Computed elastic constant C11, elastic constant C13 and Young's modulus of crystals of two elements

For 9 crystals of two elements we computed the elastic constant C11, elastic constant C13 and Young's modulus at the optB88-vdW level in CP2K. The results are given in the following table.

```
crystal            C11 (GPa)  C13 (GPa)  Young's modulus (GPa)
BP (P6_3/mmc)          398.2        0.0                    116
NbMo3 (P4/mmm)         425.3      142.8                    269
HfTe2 (CdI2 type)       79.2       11.1                     46
GaP (P6_3/mmc)         183.8        2.4                     49
TaAs (I4_1md)          276.1      117.2                    227
WTe2 (R3m)             123.7       12.5                     59
WO3 (P4/nmm)           340.6       88.8                    241
InSe (P6_3/mmc)         59.6       12.3                     33
TaAs (WC type)         236.8      134.3                    257
```

Crystals with a higher Young's modulus tend to have a higher elastic constant C13 as well, though not in every case. For BP against InSe it works the other way: the higher Young's modulus belongs to BP (116 GPa against 33 GPa), but the elastic constant C13 of BP is lower (0.0 GPa against 12.3 GPa). The elastic constant C13 is highest for NbMo3 (142.8 GPa) and lowest for BP (0.0 GPa).